### Elastic constant C44 and density for a set of crystals of space group P4/mmm

Below, 6 crystals of space group P4/mmm are listed together with their elastic constant C44 and density. All values were computed in VASP with PW91.

```
crystal,C44 (GPa),density (g/cm³)
Mg2AsH,24.3,3.1
ScInN2,126.3,6.3
Cd2AsH,13.1,6.6
NaBi,10.8,6.6
SnPbTe2,15.4,7.1
Nb3W,28.3,10.9
```

A comparison of the density and elastic constant C44 columns reveals no consistent trend. No crystal in the table exceeds the elastic constant C44 of ScInN2 (126.3 GPa), and none falls below that of NaBi (10.8 GPa).